For each of 12 crystals of space group P-3m1 that contain nitrogen, the lattice parameter a, minimum optical phonon frequency and elastic constant C13 given in the table were obtained from MACE-MPA-0 calculations carried out with MACE.

<table>
<tr><th>crystal</th><th>a (Å)</th><th>min. optical phonon at Γ (cm⁻¹)</th><th>C13 (GPa)</th></tr>
<tr><td>YSc5N6</td><td>3.25</td><td>100</td><td>75</td></tr>
<tr><td>Hf3Nb2SiN6</td><td>3.12</td><td>-133</td><td>202</td></tr>
<tr><td>ScIn2N3</td><td>3.29</td><td>92</td><td>78</td></tr>
<tr><td>WMo2N3</td><td>2.82</td><td>68</td><td>241</td></tr>
<tr><td>Zr2HfN3</td><td>3.24</td><td>95</td><td>190</td></tr>
<tr><td>ZrHfRuN3</td><td>3.23</td><td>-306</td><td>188</td></tr>
<tr><td>Hf3CN2</td><td>3.23</td><td>64</td><td>167</td></tr>
<tr><td>Li2SnN2</td><td>3.31</td><td>212</td><td>47</td></tr>
<tr><td>Hf5NbN6</td><td>3.19</td><td>62</td><td>215</td></tr>
<tr><td>Sc5InN6</td><td>3.23</td><td>83</td><td>81</td></tr>
<tr><td>Zr2CN4</td><td>3.56</td><td>117</td><td>83</td></tr>
<tr><td>Hf5TiC2N4</td><td>3.20</td><td>68</td><td>173</td></tr>
</table>

In the majority of cases, the crystals of higher elastic constant C13 are those of smaller lattice parameter a. Zr2CN4 and YSc5N6 go against this tendency. Zr2CN4 has the higher elastic constant C13 of the two (83 GPa against 75 GPa). Yet its lattice parameter a is larger: 3.56 Å against 3.25 Å. The highest elastic constant C13 in the table belongs to WMo2N3, with 241 GPa. At the other end of the range lies Li2SnN2, with 47 GPa. The phonon frequencies are tabulated with imaginary values given as negative numbers. Any such value means that the structure, in this form, is not stable.